# Films that contain cobalt: density of states near the Fermi level, work function and net spin moment per atom

This table holds 11 films that contain cobalt. The density of states near the Fermi level, work function and net spin moment per atom shown for each were calculated with PBE in SIESTA 5.4.2. Before these calculations, I relaxed the crystal structures with a different method, PBEsol.

| crystal | crystal structure | film | DOS within 0.2 eV of the Fermi level (states/eV per atom) | work function (eV) | net moment per atom (μB) |
|---|---|---|---|---|---|
| Mn2CoNi(110) | P4/mmm | 6.1 Å | 1.075 | 4.41 | 2.087 |
| Co6Ir(100) | C2/m | 4.1 Å | 1.004 | 4.27 | 1.547 |
| Co3Pd2(110) | I4/mmm | 7.4 Å | 1.034 | 4.60 | 1.249 |
| Co2NiPd(110) | Pmmm | 6.2 Å | 1.164 | 4.88 | 1.205 |
| CoPd(11-20) | WC type | 9.3 Å | 1.223 | 4.26 | 1.118 |
| Co2Cu(001) | P2/m | 18.2 Å | 1.048 | 4.85 | 1.112 |
| CoNiPd(110) | I4mm | 3.7 Å | 1.343 | 4.59 | 1.033 |
| CoNiCu(11-20) | P3m1 | 3.7 Å | 1.260 | 3.98 | 0.848 |
| CoCu(001) | P2/m | 18.2 Å | 0.843 | 4.75 | 0.805 |
| CoCu3(001) | Cmcm | 3.5 Å | 1.085 | 4.58 | 0.406 |
| LaCo2P2(101) | I4/mmm | 7.1 Å | 0.621 | 3.99 | 0.000 |

Sorting the table by net spin moment per atom does not bring the work function values into any recognizable order. The largest net spin moment per atom in the table belongs to Mn2CoNi(110) (2.087 μB), the smallest to LaCo2P2(101) (0.000 μB).